The table below lists the net spin moment per atom and band gap of 6 crystals that contain sulfur. I calculated all values with BLYP in SIESTA. The structures used here had already been relaxed with PBE.

| crystal | structure | net moment per atom (μB) | band gap (eV) |
|---|---|---|---|
| Cr2CdS4 | spinel | 0.857 | 0.48 |
| VCr4CuS8 | F-43m | 0.714 | 0.44 |
| ZnCr4CdS8 | F-43m | 0.857 | 0.33 |
| VPbSO2 | P4/mmm | 0.202 | 0.00 |
| Mn3Co3S8 | R-3m | 0.427 | 0.00 |
| Cr4FeCuS8 | F-43m | 0.504 | 0.00 |

Crystals with a larger band gap mostly have a larger net spin moment per atom as well. I note an exception in VCr4CuS8 and ZnCr4CdS8: VCr4CuS8 has the larger band gap (0.44 eV, against 0.33 eV for ZnCr4CdS8), while its net spin moment per atom of 0.714 μB is smaller than the 0.857 μB of ZnCr4CdS8.

I keep in mind that BLYP usually gives band gaps smaller than those measured.